Volume per atom and density for a set of crystals of the Cu3Au type that contain oxygen

For 9 crystals of the Cu3Au type that contain oxygen, the volume per atom and density were calculated with PBE, using VASP, and are collected in the table below. Unlike the other columns, the mean atomic mass comes from the formula alone and was not calculated. The densities are slightly too low as a rule, since PBE usually gives volumes slightly larger than measured.

| crystal | mean atomic mass (u) | volume per atom (Å³) | density (g/cm³) |
|---|---|---|---|
| Mn3O | 45.2 | 10.9 | 6.9 |
| AgO3 | 39.0 | 10.2 | 6.4 |
| Hf3O | 137.9 | 18.6 | 12.3 |
| BaO3 | 46.3 | 16.3 | 4.7 |
| Mg3O | 22.2 | 17.4 | 2.1 |
| Co3O | 48.2 | 10.8 | 7.4 |
| Zr3O | 72.4 | 18.6 | 6.5 |
| SnO3 | 41.7 | 10.1 | 6.9 |
| Bi3O | 160.7 | 25.4 | 10.5 |

No crystal in the table has a volume per atom above that of Bi3O, which is 25.4 Å³, and none has one below that of SnO3, which is 10.1 Å³. The mean atomic mass mostly follows the volume per atom: crystals with a larger volume per atom generally show a higher mean atomic mass. An exception can be seen in Mg3O and Co3O. With a volume per atom of 17.4 Å³ against 10.8 Å³, Mg3O has the larger volume per atom, and still its mean atomic mass is lower: 22.2 u against 48.2 u for Co3O.